**Results for crystals of two elements: longitudinal speed of sound, basal-plane phonon-limited resistivity at 300 K and Poisson's ratio**

For this sheet I ran PBEsol calculations in the unnamed code on 9 crystals of two elements. The table gives the resulting longitudinal speed of sound, basal-plane phonon-limited resistivity at 300 K and Poisson's ratio.

<table>
<tr><th>crystal</th><th>longitudinal speed of sound (km/s)</th><th>basal-plane phonon-limited resistivity at 300 K (μΩ cm)</th><th>Poisson's ratio</th></tr>
<tr><td>ZrB2 (P6/mmm)</td><td>9.628</td><td>4.50</td><td>0.13</td></tr>
<tr><td>ScS (NiAs type)</td><td>7.365</td><td>30.32</td><td>0.24</td></tr>
<tr><td>Al6Ru (R-3)</td><td>7.160</td><td>19.89</td><td>0.26</td></tr>
<tr><td>Ta2P3 (P-6m2)</td><td>5.480</td><td>48.77</td><td>0.27</td></tr>
<tr><td>Zr3N (R-3c)</td><td>5.886</td><td>64.97</td><td>0.29</td></tr>
<tr><td>NiRu2 (P-62m)</td><td>6.507</td><td>27.17</td><td>0.31</td></tr>
<tr><td>V3Cu2 (I4/mmm)</td><td>6.185</td><td>25.30</td><td>0.33</td></tr>
<tr><td>InPd3 (I4/mmm)</td><td>4.647</td><td>5.17</td><td>0.35</td></tr>
<tr><td>InPd5 (R32)</td><td>4.651</td><td>6.70</td><td>0.37</td></tr>
</table>

I find the highest basal-plane phonon-limited resistivity at 300 K for Zr3N (64.97 μΩ cm) and the lowest for ZrB2 (4.50 μΩ cm). I looked for a connection between the Poisson's ratio and the basal-plane phonon-limited resistivity at 300 K but see none that is clear.